# Calculated mean nearest-neighbour distance and density of states near the Fermi level of crystals that contain zinc

Values of mean nearest-neighbour distance and density of states near the Fermi level are given for 9 crystals that contain zinc. They were obtained from rev-vdW-DF2 calculations run in Quantum ESPRESSO 7.5. The mean atomic mass is not a calculated result. It follows from the chemical formula.

```json
[
  {"crystal": "ZrZn2", "structure": "cubic Laves", "mean nearest-neighbour distance (Å)": 2.74, "DOS within 0.2 eV of the Fermi level (states/eV per atom)": 1.24, "mean atomic mass (u)": 74.0},
  {"crystal": "Zn4P3", "structure": "R-3m", "mean nearest-neighbour distance (Å)": 2.45, "DOS within 0.2 eV of the Fermi level (states/eV per atom)": 0.48, "mean atomic mass (u)": 50.6},
  {"crystal": "ZnNiN2Cl2", "structure": "Amm2", "mean nearest-neighbour distance (Å)": 1.99, "DOS within 0.2 eV of the Fermi level (states/eV per atom)": 0.42, "mean atomic mass (u)": 37.2},
  {"crystal": "ZnSnTe2", "structure": "P4mm", "mean nearest-neighbour distance (Å)": 2.84, "DOS within 0.2 eV of the Fermi level (states/eV per atom)": 0.41, "mean atomic mass (u)": 109.8},
  {"crystal": "ZnGeSe", "structure": "P3m1", "mean nearest-neighbour distance (Å)": 2.67, "DOS within 0.2 eV of the Fermi level (states/eV per atom)": 0.33, "mean atomic mass (u)": 72.3},
  {"crystal": "ZnSnSe2", "structure": "P4mm", "mean nearest-neighbour distance (Å)": 2.64, "DOS within 0.2 eV of the Fermi level (states/eV per atom)": 0.28, "mean atomic mass (u)": 85.5},
  {"crystal": "MgZn2", "structure": "cubic Laves", "mean nearest-neighbour distance (Å)": 2.73, "DOS within 0.2 eV of the Fermi level (states/eV per atom)": 0.24, "mean atomic mass (u)": 51.7},
  {"crystal": "ZnCdSeS", "structure": "Amm2", "mean nearest-neighbour distance (Å)": 2.57, "DOS within 0.2 eV of the Fermi level (states/eV per atom)": 0.22, "mean atomic mass (u)": 72.2},
  {"crystal": "ZnGeO2", "structure": "P4/nmm", "mean nearest-neighbour distance (Å)": 2.02, "DOS within 0.2 eV of the Fermi level (states/eV per atom)": 0.14, "mean atomic mass (u)": 42.5}
]
```

The table shows a broad positive relation between mean atomic mass and mean nearest-neighbour distance: a higher mean atomic mass usually accompanies a larger mean nearest-neighbour distance. A deviation: ZnSnSe2 has mean atomic mass 85.5 u and mean nearest-neighbour distance 2.64 Å, while MgZn2 has mean atomic mass 51.7 u and mean nearest-neighbour distance 2.73 Å. Although the mean atomic mass of ZnSnSe2 is higher, its mean nearest-neighbour distance is smaller. ZnSnTe2 has the largest mean nearest-neighbour distance in the table, 2.84 Å. The smallest is that of ZnNiN2Cl2, 1.99 Å.